I calculated the densities of states near the Fermi level of 17 crystals that contain silicon with LDA (VWN) in FLEUR, and the table below lists the results. I used structures relaxed with r2SCAN as input for these calculations. The mean atomic mass is determined by the formula and is not a computed result.

\begin{tabular}{lrrr}
\hline
crystal & structure & DOS within 0.2 eV of the Fermi level (states/eV per atom) & mean atomic mass (u) \\
\hline
WMoSi2Ge2 & Cm & 0.147 & 80 \\
NbWSiC & Pmm2 & 0.475 & 79 \\
Zr2TaNbSi4 & P2/m & 0.602 & 71 \\
NbSi & Cmmm & 0.524 & 60 \\
Ti2TaNbSi4 & Pmmm & 0.482 & 60 \\
Ni2CuSi & Heusler & 0.514 & 52 \\
VSiGe & Fdd2 & 0.597 & 51 \\
TiVSi2Ge2 & F222 & 0.364 & 50 \\
TiWSiC3 & P3m1 & 0.386 & 49 \\
ZrTi3Si3Ge & Pm & 0.313 & 49 \\
ZrTiSi2 & Pmmm & 0.522 & 49 \\
Ni2Si & P6\_3/mmc & 0.554 & 48 \\
V3Si & Pm-3n & 1.567 & 45 \\
CoNiSi2 & P2\_1 & 0.404 & 43 \\
TiVSi2 & Cmmm & 0.679 & 39 \\
TiSi & Pnma & 0.318 & 38 \\
TiMoSiC3 & P3m1 & 0.455 & 35 \\
\hline
\end{tabular}

As far as I can tell, the mean atomic mass and the density of states near the Fermi level vary independently in this table. For the 4 entries that contain vanadium, the mean density of states near the Fermi level comes to 0.802 states/eV per atom, compared with 0.438 states/eV per atom for all others. V3Si has the highest density of states near the Fermi level in the table, 1.567 states/eV per atom, and WMoSi2Ge2 the lowest, 0.147 states/eV per atom.